# Crystals of three elements: minimum direct gaps

For 10 crystals of three elements I ran TPSS calculations in VASP 6.6.1 to get the minimum direct gaps. The values are in the table. Geometries: relaxed earlier with r2SCAN, then kept fixed for these calculations. I took the mean atomic mass from the formula, not from the calculations.

| crystal | structure | mean atomic mass (u) | minimum direct gap (eV) |
|---|---|---|---|
| TlPbI3 | Cmcm | 158.5 | 2.27 |
| CsSbI4 | Cmmm | 127.0 | 1.56 |
| Cs2ZrI6 | Fm-3m | 124.3 | 1.90 |
| AlIn2Sb3 | C222_1 | 103.7 | 0.39 |
| K2PdBr4 | P4/mmm | 72.0 | 1.34 |
| NbBiO4 | P-1 | 61.0 | 2.74 |
| ZrHf2O6 | P-3m1 | 60.5 | 3.80 |
| HfSnO4 | P2_12_12 | 60.2 | 3.28 |
| K2PdCl4 | P4/mmm | 46.6 | 1.67 |
| K2PdF4 | P4/mmm | 37.2 | 1.56 |

I find no clear relation between the mean atomic mass and the minimum direct gap in this table. I followed one element down its group: K2PdF4 1.56 eV, K2PdCl4 1.67 eV, K2PdBr4 1.34 eV. The minimum direct gap goes up at some steps and down at others.